## Computed values of lattice parameter a, density and band gap for crystals of space group I-42d

The following table gives 6 crystals of space group I-42d together with their lattice parameter a, density and band gap, as obtained from MS2 calculations run in VASP 6.6.1.

```
crystal  a (Å)  density (g/cm³)  band gap (eV)
SnPb3    8.618            10.29          0.000
Sn3Pb    8.341             8.41          0.000
AlAgSe2  5.956             5.00          1.674
AlAgS2   5.705             3.92          2.369
SnS2     5.977             3.50          2.427
GeS2     5.690             3.13          3.217
```

Of all the crystals in the table, SnPb3 has the largest lattice parameter a, at 8.618 Å, and GeS2 the smallest lattice parameter a, at 5.690 Å. If you sort the table by lattice parameter a, you will find that a larger lattice parameter a generally means a higher density. One exception is worth pointing out: SnS2 has a larger lattice parameter a than AlAgSe2 (5.977 Å against 5.956 Å), but its density is lower, 3.50 g/cm³ compared with 5.00 g/cm³.